Results for point defects in crystals that contain vanadium: maximum atomic spin moment, maximum shift of a host atom, defect formation energy and density of states near the Fermi level

For this sheet I ran PBEsol calculations in VASP on 7 point defects in crystals that contain vanadium. The table gives the resulting maximum atomic spin moment, maximum shift of a host atom, defect formation energy and density of states near the Fermi level.

```
crystal   crystal structure                                     defect  max. spin moment of an atom (μB)  max. shift of a host atom (Å)  defect formation energy (eV)  DOS within 0.4 eV of the Fermi level (states/eV per atom)
VZn3             Cu3Au type               Zn vacancy, cell of 31 atoms                               0.6                           0.06                         2.047                                                        0.6
TiVBe4                F-43m               Be vacancy, cell of 23 atoms                               1.4                           0.07                         2.360                                                        0.7
TiNb2VN4              P-3m1                V vacancy, cell of 31 atoms                               0.6                           0.12                         3.045                                                        0.5
NbVC2                 P-6m2               Nb vacancy, cell of 35 atoms                               0.0                           0.26                         4.114                                                        0.7
NbV3O8                 Cmmm  O vacancy (site 2 of 3), cell of 23 atoms                               1.6                           0.42                         4.495                                                        0.5
VO2                P4_2/mnm           N interstitial, cell of 25 atoms                               1.0                           0.73                         3.630                                                        0.5
HfTiV2O8               Cmm2  V vacancy (site 2 of 2), cell of 23 atoms                               0.3                           0.79                         6.558                                                        0.1
```

Crystals with a higher defect formation energy mostly have a larger maximum shift of a host atom as well. I note an exception in the Nb vacancy in NbVC2 and the N interstitial in VO2: the Nb vacancy in NbVC2 has the higher defect formation energy (4.114 eV, against 3.630 eV for the N interstitial in VO2), while its maximum shift of a host atom of 0.26 Å is smaller than the 0.73 Å of the N interstitial in VO2. The mean defect formation energy is 4.894 eV among the 3 crystals that contain oxygen and 2.891 eV among the others. The defect formation energy ranges from 2.047 eV for the Zn vacancy in VZn3 up to 6.558 eV for the V vacancy in HfTiV2O8.

All defects here are neutral. Their energies refer to atoms exchanged with the pure elements.